# Computed electron affinity, ionisation energy and band gap for films that contain aluminium

The table lists the electron affinity, ionisation energy and band gap of 14 films that contain aluminium. All values were calculated with HSE06@PBE in GPAW 26.7.0. We took the structures from earlier relaxations with PBEsol.

```
crystal            crystal structure                    film  electron affinity (eV)  ionisation energy (eV)  band gap (eV)
AlGa4As5(100)                   Imm2                   6.0 Å                     4.7                     5.4           0.77
AlGa3SbAs3(010)                   Cm                   6.1 Å                     4.6                     5.3           0.64
AlIn2As3(100)                  I-4m2                   6.3 Å                     4.5                     5.3           0.83
AlGa4N5(100)                     I-4                   3.5 Å                     4.1                     5.6           1.54
Al3AsP2(11-20)                  P3m1                   7.8 Å                     4.1                     6.1           1.96
AlIn3N4(11-20)                  P3m1                   3.4 Å                     4.0                     6.3           2.30
Y2Al3Ga5N10(110)                   –  10 Å, Y at the surface                     3.9                     5.6           1.65
InAlN2(100)                   Pmn2_1                   9.9 Å                     3.9                     6.4           2.42
AlP(10-10)                  wurtzite                   6.7 Å                     3.6                     6.2           2.59
AlBBiAs(11-20)                   R3m                   3.9 Å                     3.5                     5.3           1.73
Al2Ga2SbAsP2(010)                 Cm                   4.0 Å                     3.5                     5.9           2.40
Al2Ga3As5(010)                    Cm                   4.0 Å                     3.4                     5.8           2.36
AlAgO2(11-20)                   R-3m                   7.2 Å                     3.4                     6.1           2.77
Y2AlInN4(11-20)                 P3m1                   3.6 Å                     2.1                     4.5           2.41
```

AlGa4As5(100) has the largest electron affinity, at 4.7 eV, and Y2AlInN4(11-20) the smallest, at 2.1 eV. Where the electron affinity is larger, the band gap is usually smaller.

AlP(10-10) and Al2Ga3As5(010) go against this tendency. The electron affinity of AlP(10-10) is larger (3.6 eV against 3.4 eV), yet its band gap is larger (2.59 eV against 2.36 eV). InAlN2(100) and AlBBiAs(11-20) are also an exception. InAlN2(100) has the larger electron affinity (3.9 eV against 3.5 eV), yet its band gap is larger (2.42 eV against 1.73 eV).